# Calculated Fermi velocities for crystals that contain aluminium

For 15 crystals that contain aluminium the Fermi velocities were computed with PBE, using SIESTA 5.4.2, and the results are listed below. Before these calculations, the structures had been relaxed with a different method, PBEsol. The mean atomic mass is listed for reference. It is fixed by the formula rather than computed.

<table>
<tr><th>crystal</th><th>mean Fermi velocity (×10⁵ m/s)</th><th>mean atomic mass (u)</th></tr>
<tr><td>AlPt3 (Cu3Au type)</td><td>3.897</td><td>153.06</td></tr>
<tr><td>VAlRe2 (F-43m)</td><td>3.767</td><td>112.59</td></tr>
<tr><td>TaAlGa2 (I-4m2)</td><td>3.854</td><td>86.84</td></tr>
<tr><td>Al3W (I4/mmm)</td><td>3.990</td><td>66.20</td></tr>
<tr><td>AlHgO2 (R-3m)</td><td>3.580</td><td>64.89</td></tr>
<tr><td>AlCo2Ru (Heusler)</td><td>3.288</td><td>61.48</td></tr>
<tr><td>Al2CoRh (P4/mmm)</td><td>3.698</td><td>53.95</td></tr>
<tr><td>AlCoCu (half-Heusler)</td><td>2.724</td><td>49.82</td></tr>
<tr><td>AlCoCu (P3m1)</td><td>2.572</td><td>49.82</td></tr>
<tr><td>AlNiCu (P3m1)</td><td>4.861</td><td>49.74</td></tr>
<tr><td>CrAlFe2 (Heusler)</td><td>1.268</td><td>47.67</td></tr>
<tr><td>CaLiAlAg (F-43m)</td><td>4.662</td><td>45.47</td></tr>
<tr><td>Al2NiCu (Imm2)</td><td>6.653</td><td>44.05</td></tr>
<tr><td>AlFe (CsCl type)</td><td>3.210</td><td>41.41</td></tr>
<tr><td>AlMoN2 (R-3m)</td><td>6.167</td><td>37.74</td></tr>
</table>

The highest Fermi velocity in the table belongs to Al2NiCu (6.653 ×10⁵ m/s), and the lowest to CrAlFe2 (1.268 ×10⁵ m/s). The Fermi velocity does not say much about the mean atomic mass here. The two do not follow any clear pattern. The Fermi velocity is almost identical for VAlRe2 (3.767 ×10⁵ m/s) and Al2CoRh (3.698 ×10⁵ m/s), while the mean atomic mass is quite different: 112.59 u against 53.95 u.